The following table summarizes the density, band gap and volume per atom of 6 crystals that contain beryllium, as calculated with VASP at the LDA level.

| crystal | density (g/cm³) | band gap (eV) | volume per atom (Å³) |
|---|---|---|---|
| BeS (zinc blende) | 2.5 | 2.8 | 13.8 |
| BeTe (Imm2) | 5.3 | 1.7 | 21.5 |
| BeS (rock salt) | 2.9 | 1.0 | 11.8 |
| BePd (CsCl type) | 9.0 | 0.0 | 10.7 |
| BeSe2 (C2/c) | 5.1 | 0.0 | 18.0 |
| BeCo (CsCl type) | 6.9 | 0.0 | 8.2 |

Crystals with a higher density tend to have a smaller band gap. Contrary to this tendency, BeTe has a higher density than BeS (rock salt) (5.3 g/cm³ against 2.9 g/cm³), while its band gap is larger (1.7 eV against 1.0 eV). With LDA, the calculated band gaps typically fall short of those obtained by measurement.